A table of mean nearest-neighbour distance and surface energy for films that contain iridium

The table gives calculated mean nearest-neighbour distance and surface energy for 15 films that contain iridium. The calculations were done in UPET 0.3.1 at the PET-MAD-S 1.6 level.

| crystal | crystal structure | film | mean nearest-neighbour distance (Å) | surface energy (J/m²) |
|---|---|---|---|---|
| In4AuIr(11-20) | R-3m | 6.9 Å | 2.710 | 0.93 |
| HfIr3(111) | Cu3Au type | 4.6 Å | 2.667 | 2.71 |
| Zr2Ir(101) | I4/mcm | 6.4 Å | 2.650 | 1.97 |
| Ir5Ru(100) | C2/m | 8.8 Å | 2.645 | 2.51 |
| RhIr3(100) | I4/mmm | 7.6 Å | 2.637 | 2.94 |
| VIr3(100) | I4/mmm | 5.7 Å | 2.620 | 3.36 |
| ZnIrRuSn(110) | P4mm | 4.4 Å | 2.599 | 1.42 |
| IrSnSe(001) | P2_1/c | 8.9 Å | 2.481 | 0.93 |
| Al6CuIrMo(100) | I4mm | 6.0 Å | 2.454 | 1.23 |
| TiIrSi2(100) | Pmn2_1 | 7.8 Å | 2.440 | 1.56 |
| PtIrGe2(010) | Pmc2_1 | 6.3 Å | 2.386 | 1.76 |
| PtIrSiGe(100) | Pmn2_1 | 3.6 Å | 2.369 | 1.17 |
| Mn3Ir(0001) | P6_3/mmc | 7.9 Å | 2.360 | 2.83 |
| Ir2B3(100) | C2/m | 15.7 Å | 1.978 | 1.36 |
| YIrC2(110) | Amm2 | 8.5 Å | 1.810 | 1.58 |

The mean nearest-neighbour distance and the surface energy do not seem to be connected in any clear way here. The mean nearest-neighbour distance is almost the same for PtIrGe2(010) (2.386 Å) and Mn3Ir(0001) (2.360 Å), while the surface energy differs clearly: 1.76 J/m² against 2.83 J/m².